## Crystals of space group Pmm2: density of states near the Fermi level and Fermi velocity

For this table we took 11 crystals of space group Pmm2 and ran r2SCAN calculations in VASP to get their density of states near the Fermi level and Fermi velocity. Before any of this, the crystal structures had been relaxed with PBEsol. The mean atomic mass was simply worked out from each formula and was not part of the calculated results.

| crystal | DOS within 0.2 eV of the Fermi level (states/eV per atom) | mean Fermi velocity (×10⁵ m/s) | mean atomic mass (u) |
|---|---|---|---|
| MnFePdPt | 0.53 | 5.0 | 103.1 |
| In3Au | 0.41 | 13.0 | 135.4 |
| KVTeO | 0.27 | 4.4 | 58.4 |
| Hf3Zn | 0.75 | 2.3 | 150.2 |
| HgPbSeS | 0.16 | 6.7 | 129.7 |
| CoNiSiGe | 0.50 | 3.2 | 54.6 |
| InCuTeO | 0.29 | 4.1 | 80.5 |
| CrMoN2 | 0.61 | 3.6 | 44.0 |
| ScNbGa2 | 0.63 | 3.3 | 69.3 |
| HgSnTeSe | 0.19 | 7.5 | 131.5 |
| CoAg3 | 0.35 | 6.5 | 95.6 |

The highest density of states near the Fermi level in the table belonged to Hf3Zn (0.75 states/eV per atom), and the lowest density of states near the Fermi level belonged to HgPbSeS (0.16 states/eV per atom). When we lined up Fermi velocity against density of states near the Fermi level, the crystals with a higher Fermi velocity mostly had a lower density of states near the Fermi level, though not in every case. In3Au and KVTeO were among the cases that broke the trend. With 13.0 ×10⁵ m/s, In3Au had a Fermi velocity that was higher than the 4.4 ×10⁵ m/s of KVTeO, and still its density of states near the Fermi level of 0.41 states/eV per atom was higher than the 0.27 states/eV per atom of KVTeO. Averaged over the 3 crystals that contain tellurium, the density of states near the Fermi level came to 0.25 states/eV per atom, and over the rest to 0.49 states/eV per atom.